Calculated density and mean nearest-neighbour distance of crystals that contain cerium

For 11 crystals that contain cerium I ran r2SCAN calculations in GPAW 26.7.0. The table shows the resulting density and mean nearest-neighbour distance. The average atomic mass is fixed by the formula, so it doesn't depend on the calculations.

```
crystal            structure  density (g/cm³)  mean nearest-neighbour distance (Å)  mean atomic mass (u)
LaCeCd3Pb3             P-4m2            9.506                               3.3419                 154.7
CeCuBi          half-Heusler            9.027                               2.9103                 137.5
Ce2GaSb4As              I4mm            7.655                               3.1247                 114.0
CeGa6Pd               P4/mmm            7.472                               2.6008                  83.1
CeN                rock salt            8.006                               2.5190                  77.1
CeCuPbO4                I4mm            7.711                               2.1666                  67.8
BaCeO3      cubic perovskite            6.121                               2.4108                  65.1
CeCu2Si2              I4/mmm            6.617                               2.5268                  64.7
Ce3HfO8               P4/mmm            7.894                               2.3006                  60.6
CeCdCuO4                I4mm            7.197                               2.1207                  54.3
Ce3ZrO8               P4/mmm            6.919                               2.3050                  53.3
```

The density ranges from 6.121 g/cm³ for BaCeO3 up to 9.506 g/cm³ for LaCeCd3Pb3. I see a tendency for a higher density to come with a higher mean atomic mass, with a few entries that don't follow it.

I'd point to Ce3HfO8 and CeGa6Pd as one exception. The density is 7.894 g/cm³ for Ce3HfO8 and 7.472 g/cm³ for CeGa6Pd, while the mean atomic mass is 60.6 u for Ce3HfO8 and 83.1 u for CeGa6Pd, so the mean atomic mass of Ce3HfO8 is lower despite its higher density. The volume per atom explains it. For CeGa6Pd it is 18.5 Å³, compared with 12.7 Å³ for Ce3HfO8, and that more than makes up for the heavier atoms of CeGa6Pd. CeCdCuO4 and BaCeO3 break the trend as well. CeCdCuO4 has the higher density of the two (7.197 g/cm³ vs. 6.121 g/cm³), but its mean atomic mass of 54.3 u is lower than the 65.1 u I get for BaCeO3. The heavier atoms would make BaCeO3 denser than CeCdCuO4, but the extra room reverses that: 17.7 Å³ per atom for BaCeO3, against 12.5 Å³ for CeCdCuO4. The mean density is 7.168 g/cm³ among the 5 crystals that contain oxygen, against 8.047 g/cm³ among those that don't.